## Calculated defect formation energy, outward shift of the neighbours and maximum shift of a host atom of nitrogen vacancies

The table below lists the defect formation energy, outward shift of the neighbours and maximum shift of a host atom of 15 nitrogen vacancies, as calculated with PBEsol in VASP 6.6.1.

| crystal | crystal structure | defect | defect formation energy (eV) | mean outward shift of neighbours (Å) | max. shift of a host atom (Å) |
|---|---|---|---|---|---|
| WMo3N4 | P-6m2 | N vacancy (next to 3 Mo and 3 W), cell of 31 atoms | 1.89 | -0.01 | 0.03 |
| TaNb5N6 | Pmm2 | N vacancy (site 1 of 4), cell of 23 atoms | 5.01 | 0.01 | 0.03 |
| Hf4CN3 | I4/mmm | N vacancy (site 1 of 2), cell of 31 atoms | 3.97 | 0.05 | 0.06 |
| Ti5CN4 | R-3m | N vacancy (site 2 of 2), cell of 39 atoms | 2.84 | 0.07 | 0.07 |
| Si3Ge3N8 | P3 | N vacancy (site 6 of 8), cell of 27 atoms | 5.86 | -0.08 | 0.08 |
| Ti2InN3 | P-3m1 | N vacancy (next to 6 Ti), cell of 23 atoms | 3.96 | 0.08 | 0.08 |
| GaIn3N4 | P3m1 | N vacancy (site 2 of 4), cell of 31 atoms | 1.48 | -0.08 | 0.09 |
| AlGa2N3 | Cmc2_1 | N vacancy (site 1 of 3), cell of 23 atoms | 4.15 | -0.05 | 0.10 |
| Sc5InN6 | C2/m | N vacancy (next to 6 Sc), cell of 35 atoms | 3.76 | 0.09 | 0.11 |
| V3Ga3N8 | Pm | N vacancy (site 5 of 8), cell of 27 atoms | 2.19 | -0.13 | 0.15 |
| SiGe5N8 | I-4 | N vacancy (next to 2 Ge and 1 Si), cell of 27 atoms | 3.45 | -0.06 | 0.19 |
| AlIn2N3 | Imm2 | N vacancy (next to 1 Al), cell of 29 atoms | 2.25 | 0.21 | 0.21 |
| AlGaInN3 | P3m1 | N vacancy (next to 3 Ga and 1 In), cell of 23 atoms | 2.81 | -0.06 | 0.29 |
| ScAl2InN4 | P3m1 | N vacancy (next to 3 Al and 1 In), cell of 31 atoms | 4.22 | -0.02 | 0.34 |
| Si3Sn3N8 | C2 | N vacancy (site 1 of 4), cell of 27 atoms | 1.97 | 0.12 | 0.36 |

The N vacancy in AlGa2N3 (defect formation energy 4.15 eV, maximum shift of a host atom 0.10 Å) and the N vacancy in ScAl2InN4 (defect formation energy 4.22 eV, maximum shift of a host atom 0.34 Å) agree closely in the first property but not in the second. Within this table, the defect formation energy gives no clear indication of the maximum shift of a host atom. Averaged over the 4 crystals that contain aluminium, the maximum shift of a host atom is 0.23 Å, and averaged over the others, 0.11 Å. The energies listed apply to neutral defects, where atoms are exchanged with the pure elements.